The change in volume per atom, density of states near the Fermi level and distance to the site's neighbours of 7 copper-doped crystals that contain cobalt were calculated with HSE06. The program was the unnamed code. The results are in the table.

```
crystal,crystal structure,defect,change in volume (%),DOS within 0.4 eV of the Fermi level (states/eV per atom),mean distance to neighbours (Å)
TiCo2,cubic Laves,"Cu-doped, cell of 24 atoms",1.1,0.884,2.339
AlCo,CsCl type,"Cu-doped, cell of 32 atoms",1.1,0.230,2.470
FeCo2Si,Heusler,"Cu-doped, cell of 32 atoms",-1.1,0.214,2.475
Al2GaCo3,P4/mmm,"Cu-doped, cell of 24 atoms",-0.4,0.155,2.477
AlCo2Si2,P-3m1,"Cu-doped, cell of 30 atoms",1.2,0.191,2.503
TaCo3,Cu3Au type,"Cu-doped, cell of 32 atoms",0.5,0.365,2.568
V3Co,Pm-3n,"Cu-doped, cell of 32 atoms",0.7,0.646,2.605
```

There is no clear connection between the change in volume per atom and the density of states near the Fermi level in these data. Split the table in two. The 3 crystals that contain aluminium have a mean density of states near the Fermi level of 0.192 states/eV per atom. The rest have 0.527 states/eV per atom. Of all the crystals, Cu-doped TiCo2 has the highest density of states near the Fermi level. It is 0.884 states/eV per atom. At the other end stands Cu-doped Al2GaCo3, with 0.155 states/eV per atom.